## Calculated values of band gap and effective electron mass across crystals of space group C222

Below we give the band gap and effective electron mass for 7 crystals of space group C222, as calculated with r2SCAN in GPAW 26.7.0. The geometries stem from an earlier relaxation at the PBE level. We derive the mean atomic mass from each formula, independently of the calculations.

\begin{tabular}{lrrr}
\hline
crystal & mean atomic mass (u) & band gap (eV) & electron mass (mₑ) \\
\hline
Al4Ga2SbAs4P & 58 & 1.4 & 0.15 \\
Zr2GeO6 & 39 & 5.0 & 0.66 \\
GeC2O6 & 21 & 4.6 & 0.67 \\
Ga3In3As4P2 & 76 & 0.4 & 0.03 \\
Hf2GeO6 & 58 & 4.9 & 0.62 \\
Al3In3As4P2 & 66 & 1.3 & 0.10 \\
AlGa2In3As4P2 & 73 & 0.7 & 0.06 \\
\hline
\end{tabular}

The mean atomic mass and the effective electron mass run in opposite directions: where the mean atomic mass is higher, the effective electron mass is usually smaller. The 3 crystals that contain germanium have a mean effective electron mass of 0.65 mₑ, and the remaining ones a mean effective electron mass of 0.08 mₑ. The largest effective electron mass belongs to GeC2O6 (0.67 mₑ) and the smallest effective electron mass to Ga3In3As4P2 (0.03 mₑ).